Below you'll find maximum zone-centre phonon frequency without LO shift, elastic constant C33 and minimum optical phonon frequency for 7 crystals of space group I-4. These are calculated values (PET-OMAD-S, run in UPET).

```
crystal,"max. phonon at Γ, no LO shift (cm⁻¹)",C33 (GPa),min. optical phonon at Γ (cm⁻¹)
In2CdS4,317.98,45,70.5
Li3AgH8N4,3374.95,49,54.5
Ge5SnPb4,202.96,54,31.2
Al2CdS4,440.70,56,86.0
Ga2CdS4,354.26,57,81.3
GaIn2BAs4,560.84,97,60.2
Al5AsP4,427.23,116,128.4
```

There's no clear trend linking the maximum zone-centre phonon frequency without LO shift to the elastic constant C33 among these crystals.